A survey of density of states near the Fermi level and work function in films that contain copper

This table gathers the density of states near the Fermi level and work function of 7 films that contain copper, all computed at the PW91 level with SIESTA. All structures entered the calculations already relaxed, the relaxation having been done with PBEsol.

<table>
<tr><th>crystal</th><th>crystal structure</th><th>film</th><th>DOS within 0.2 eV of the Fermi level (states/eV per atom)</th><th>work function (eV)</th></tr>
<tr><td>YCu(110)</td><td>CsCl type</td><td>9.7 Å</td><td>0.833</td><td>2.66</td></tr>
<tr><td>CuAu3Sn4(100)</td><td>C2/m</td><td>5.4 Å</td><td>0.460</td><td>4.12</td></tr>
<tr><td>Al3Cu4(100)</td><td>C2/m</td><td>12.7 Å</td><td>0.272</td><td>4.23</td></tr>
<tr><td>Ta3Cu(111)</td><td>Cu3Au type</td><td>4.6 Å</td><td>1.327</td><td>4.29</td></tr>
<tr><td>NiCu2Sn(100)</td><td>Pmmn</td><td>4.3 Å</td><td>0.671</td><td>4.41</td></tr>
<tr><td>Ni2Cu3(001)</td><td>C2/m</td><td>15.9 Å</td><td>0.879</td><td>4.46</td></tr>
<tr><td>Cu3Au2(001)</td><td>C2/m</td><td>16.7 Å</td><td>0.286</td><td>4.50</td></tr>
</table>

The spread in work function is bounded by YCu(110), at 2.66 eV, and Cu3Au2(001), at 4.50 eV. Within this set, density of states near the Fermi level and work function vary without an evident link.